## Results for crystals that contain gold: maximum zone-centre phonon frequency without LO shift, c-axis product of resistivity and mean free path, c-axis Drude plasma energy and density of states near the Fermi level

For 8 crystals that contain gold, maximum zone-centre phonon frequency without LO shift, c-axis product of resistivity and mean free path, c-axis Drude plasma energy and density of states near the Fermi level were calculated with PBEsol using VASP 6.6.1. The results are given below.

```
crystal   structure  max. phonon at Γ, no LO shift (cm⁻¹)  c-axis product of resistivity and mean free path (×10⁻¹⁶ Ω m²)  c-axis Drude plasma energy (eV)  DOS within 0.2 eV of the Fermi level (states/eV per atom)
InCuAu2      P4/mmm                                   163                                                             8.3                            8.672                                                      0.290
InAgAu2       I-4m2                                   146                                                            12.4                            6.810                                                      0.292
CuAuSn2       P-3m1                                   206                                                            11.8                            6.985                                                      0.321
CuAuGe2       P-3m1                                   235                                                            11.8                            6.625                                                      0.331
Ag2AuSb       P-6m2                                   156                                                            14.3                            6.561                                                      0.340
AuPdSnSb       P3m1                                   187                                                            15.5                            5.531                                                      0.397
TiAu         P4/nmm                                   290                                                            25.8                            3.041                                                      0.523
NbAu3        P4/mmm                                   206                                                            15.2                            4.716                                                      0.553
```

A higher density of states near the Fermi level is mostly accompanied by a lower c-axis Drude plasma energy. Compare CuAuSn2 (density of states near the Fermi level 0.321 states/eV per atom, c-axis Drude plasma energy 6.985 eV) with InAgAu2 (density of states near the Fermi level 0.292 states/eV per atom, c-axis Drude plasma energy 6.810 eV). Here the crystal with the higher density of states near the Fermi level has the higher c-axis Drude plasma energy. Density of states near the Fermi level ranges from 0.290 states/eV per atom for InCuAu2 to 0.553 states/eV per atom for NbAu3.